# Table of band gaps for crystals with the half-Heusler structure

The table lists band gaps for 16 crystals with the half-Heusler structure, calculated with G0W0@PBE in VASP. Structural relaxation was done beforehand, with r2SCAN. The mean atomic mass is not a result of the calculations. It follows directly from the formula.

| crystal | mean atomic mass (u) | band gap (eV) |
|---|---|---|
| ZrSeO | 62.1 | 1.4 |
| YNiSb | 89.8 | 0.9 |
| YPdSb | 105.7 | 0.5 |
| TiRuTe | 92.2 | 1.1 |
| ZrSO | 46.4 | 1.8 |
| VFeBi | 105.3 | 0.4 |
| YOF | 41.3 | 7.8 |
| NbFeSb | 90.2 | 0.3 |
| RbAgSe | 90.8 | 0.9 |
| TiPtGe | 105.2 | 1.3 |
| RbLiSe | 57.1 | 3.5 |
| TiNiSn | 75.1 | 0.7 |
| YPtSb | 135.2 | 0.5 |
| ZrTeO | 78.3 | 0.8 |
| TiCoSb | 76.2 | 1.4 |
| VIrSi | 90.4 | 0.7 |

In most pairs, the crystal with the higher mean atomic mass has the smaller band gap. The tendency does not hold for TiPtGe and TiNiSn. The mean atomic mass of TiPtGe is higher, at 105.2 u against 75.1 u, but its band gap is larger: 1.3 eV against 0.7 eV. The band gap ranges from 0.3 eV for NbFeSb up to 7.8 eV for YOF. The 4 crystals that contain oxygen have a mean band gap of 3.0 eV. The others average 1.0 eV.